Calculations with PET-OMat-S in UPET were made for 7 crystals that contain yttrium, and the mean nearest-neighbour distance, maximum zone-centre phonon frequency without LO shift and minimum optical phonon frequency obtained from them are listed below.

```
crystal    structure  mean nearest-neighbour distance (Å)  max. phonon at Γ, no LO shift (cm⁻¹)  min. optical phonon at Γ (cm⁻¹)
Y2AlBN4           Pm                                1.853                               1124.72                           −554.9
YScAl2N4      P4/mmm                                2.153                                736.34                           −260.2
Y3MnO6         P-62m                                2.072                                561.71                           −158.2
YHf2Nb          Pmm2                                3.064                                155.78                            −38.3
RbYBr2Cl2        R3m                                2.900                                236.02                             36.6
YCuS2          P-4m2                                2.433                                306.76                             56.6
Y3GaN4         P-43m                                2.141                                569.44                            141.8
```

The mean nearest-neighbour distance ranged from 1.853 Å for Y2AlBN4 to 3.064 Å for YHf2Nb. In most cases, a crystal with a larger mean nearest-neighbour distance than another had a lower maximum zone-centre phonon frequency without LO shift. One exception was YScAl2N4: its mean nearest-neighbour distance was larger than that of Y3MnO6 (2.153 Å against 2.072 Å), yet its maximum zone-centre phonon frequency without LO shift, 736.34 cm⁻¹, was higher than the 561.71 cm⁻¹ of Y3MnO6. Where the table gave a negative phonon frequency, the mode was imaginary in fact. Its presence meant that this form of the structure was not stable.